Computed densities of states near the Fermi level for crystals that contain nitrogen

For 11 crystals that contain nitrogen, the densities of states near the Fermi level were calculated with PBE in CP2K and are given in the table. The crystal structures had been relaxed beforehand with a different method, PBEsol. The mean atomic mass follows from the chemical formula alone.

| crystal | structure | DOS within 0.2 eV of the Fermi level (states/eV per atom) | mean atomic mass (u) |
|---|---|---|---|
| CsKSnN2 | P-4m2 | 0.750 | 63.75 |
| Zr2NbN3 | P-3m1 | 0.354 | 52.90 |
| Zr2MoN3 | P-3m1 | 0.482 | 53.40 |
| Zr2HfCN2 | Imm2 | 0.273 | 66.83 |
| Ti2MoN3 | P-3m1 | 0.505 | 38.95 |
| TaAlN2 | P3m1 | 0.510 | 58.99 |
| VMoN2 | P-6m2 | 0.393 | 43.73 |
| Ti4Al2CN | P-3m1 | 0.447 | 33.93 |
| HfWN2 | P-3m1 | 0.221 | 97.59 |
| NbN | NiAs type | 0.197 | 53.46 |
| Ti2NbN3 | P-3m1 | 0.439 | 38.44 |

The table shows no clear relation between the mean atomic mass and the density of states near the Fermi level.